**Density, Young's modulus and transverse speed of sound of crystals that contain copper from calculation**

The table lists 16 crystals that contain copper with their density, Young's modulus and transverse speed of sound, calculated with PET-OMat-S in UPET. The mean atomic mass was obtained from the chemical formula rather than from the calculations.

| crystal | density (g/cm³) | Young's modulus (GPa) | mean atomic mass (u) | transverse speed of sound (km/s) |
|---|---|---|---|---|
| Cu3AgPt2 (P3m1) | 13.438 | 161 | 115 | 2.1 |
| Co3Cu3W2 (Amm2) | 12.470 | 209 | 92 | 2.5 |
| Cu3Rh (R-3m) | 9.698 | 174 | 73 | 2.6 |
| Ni2CuSn (Ama2) | 9.333 | 137 | 75 | 2.3 |
| Cu5PdSn2 (Pmm2) | 9.284 | 91 | 83 | 1.9 |
| NiCu2Ag3Sn2 (Amm2) | 9.255 | 66 | 93 | 1.6 |
| InCu6Sn (Fm-3m) | 8.862 | 86 | 77 | 1.9 |
| Ni3Cu3Si2 (Pmm2) | 7.788 | 145 | 53 | 2.6 |
| CuPdSn8 (C222) | 7.447 | 42 | 112 | 1.4 |
| Al7Cu2Ru5 (P4/mmm) | 7.221 | 231 | 59 | 3.6 |
| GaCuHg2Se3S (Cm) | 6.544 | 53 | 100 | 1.7 |
| CdCuAgSiTe4 (I-4) | 5.604 | 44 | 103 | 1.7 |
| CdCuSe2 (R3m) | 5.577 | 30 | 83 | 1.4 |
| Al4CuPd (P4/mmm) | 4.533 | 117 | 46 | 3.2 |
| GaCuTeS (Pm) | 4.499 | 19 | 73 | 1.3 |
| Na2Cu2MoO6 (C2/m) | 4.345 | 96 | 33 | 3.0 |

Al7Cu2Ru5 has the highest transverse speed of sound in the table, 3.6 km/s, and GaCuTeS the lowest, 1.3 km/s. Comparing any two crystals, the one with the higher Young's modulus usually has the higher transverse speed of sound too. For Cu3AgPt2 and Na2Cu2MoO6, the Young's modulus is 161 GPa and 96 GPa, and the transverse speed of sound is 2.1 km/s and 3.0 km/s. Here the crystal with the higher Young's modulus has the lower transverse speed of sound, against the tendency.